Computed elastic constant C12, elastic constant C44 and Young's modulus of crystals of three elements

The data set covers 12 crystals of three elements. For each crystal it gives elastic constant C12, elastic constant C44 and Young's modulus, calculated with PBE using VASP 6.6.1.

```
crystal   structure  C12 (GPa)  C44 (GPa)  Young's modulus (GPa)
Sr4P2O       I4/mmm         17       28.4                     82
YAsO4      I4_1/amd         37       59.4                    141
Al2CdTe4     spinel         41       30.2                     49
YAgSe2         P3m1         41       15.2                     30
NaBiF4         R-3m         45       20.7                     59
ZnBe3Se4      P-43m         50       55.0                    109
In3NiAg        P3m1         56       30.4                     71
GeSnO4        I-4m2         72       56.8                    159
YSc2N3       I4/mmm         76      142.2                    325
LaPt2Sn      P4/mmm         90       16.6                     62
CdAs2O6       P-31m        128       36.0                    153
AlFe2W      Heusler        227      130.5                    177
```

The Young's modulus ranges from 30 GPa for YAgSe2 to 325 GPa for YSc2N3. Where the Young's modulus is higher, the elastic constant C44 is usually higher too. LaPt2Sn and Al2CdTe4 are one exception to this. The Young's modulus of LaPt2Sn is higher (62 GPa against 49 GPa). Its elastic constant C44 is lower (16.6 GPa against 30.2 GPa).